Formation energy, volume per atom and density of crystals of three elements

For 16 crystals of three elements, we calculate the formation energy, volume per atom and density with MACE-MPA-0, running the calculations in MACE, and collect the results in the table below.

\begin{tabular}{lrrr}
\hline
crystal & formation energy (eV/atom) & volume per atom (Å³) & density (g/cm³) \\
\hline
TaAlO4 (I4\_1/a) & -3.043 & 9.95 & 7.567 \\
ZrSiO4 (P4/mmm) & -2.457 & 9.66 & 5.254 \\
HfSn3O8 (P2) & -2.267 & 12.35 & 7.424 \\
MgCuO2 (I4\_1/amd) & -1.695 & 10.05 & 4.952 \\
CeAsS (P4/nmm) & -1.563 & 21.81 & 6.272 \\
ZrHfS4 (I-4m2) & -1.434 & 23.73 & 4.642 \\
Sc2AsTe (R-3m) & -1.323 & 23.05 & 5.267 \\
Hf2CrN3 (C2/m) & -1.308 & 10.69 & 11.680 \\
SrLi4P2 (R-3m) & -0.841 & 17.93 & 2.346 \\
Si2GeN4 (spinel) & -0.729 & 8.93 & 4.912 \\
Cd4Te3Se (P-43m) & -0.517 & 35.02 & 5.402 \\
BaMnSb2 (I4/mmm) & -0.481 & 30.77 & 5.879 \\
ZrVC2 (P4/mmm) & -0.467 & 11.15 & 6.188 \\
CrMoB4 (P6/mmm) & -0.313 & 8.20 & 6.455 \\
CdCoTe2 (P-4m2) & -0.082 & 30.41 & 5.824 \\
ScTi6Nb (P-6m2) & 0.054 & 17.86 & 4.940 \\
\hline
\end{tabular}

The density and the volume per atom show no clear relation in this table. To get the density, divide the mean atomic mass by the volume per atom. Mass in u over volume in Å³, times 1.6605, yields g/cm³. With a density of 5.254 g/cm³ against 5.267 g/cm³, ZrSiO4 and Sc2AsTe look alike, yet their volumes per atom differ clearly: 9.66 Å³ for ZrSiO4, 23.05 Å³ for Sc2AsTe. The mean density reaches 7.915 g/cm³ in the 3 crystals that contain hafnium and 5.481 g/cm³ in the remaining crystals.